The table below gives the electron affinity, ionisation energy and minimum direct gap of 8 films with (010) faces, calculated with PBE in GPAW. The geometries used here are not relaxed with the same method as the properties. They come from an earlier relaxation with PBEsol.

```
crystal	crystal structure	film	electron affinity (eV)	ionisation energy (eV)	minimum direct gap (eV)
HfO2(010)	P2_1/c	10.3 Å	1.839	3.60	1.764
Ga3SbAs2(010)	Imm2	18.5 Å	3.966	4.53	0.563
GaInAsP(010)	Pm	10.2 Å	3.942	4.98	1.039
AlB3As2P2(010)	Cm	6.8 Å	4.788	5.16	0.710
Hg2SeS(010)	Cm	8.5 Å	4.546	5.51	0.969
Li2AgCl3(010)	Immm	7.9 Å	2.539	5.54	3.157
Cd2SnO4(010)	Pbam	14.9 Å	5.300	5.85	0.548
Mg2SnO4(010)	Pbam	14.7 Å	3.844	6.80	3.024
```

The minimum direct gap ranges from 0.548 eV for Cd2SnO4(010) up to 3.157 eV for Li2AgCl3(010). Taken as a whole, the table suggests that a smaller minimum direct gap usually accompanies a larger electron affinity. AlB3As2P2(010) and Ga3SbAs2(010) illustrate an exception: the electron affinity of AlB3As2P2(010) (4.788 eV) is larger than that of Ga3SbAs2(010) (3.966 eV), but the minimum direct gap of AlB3As2P2(010) (0.710 eV) is larger than that of Ga3SbAs2(010) (0.563 eV).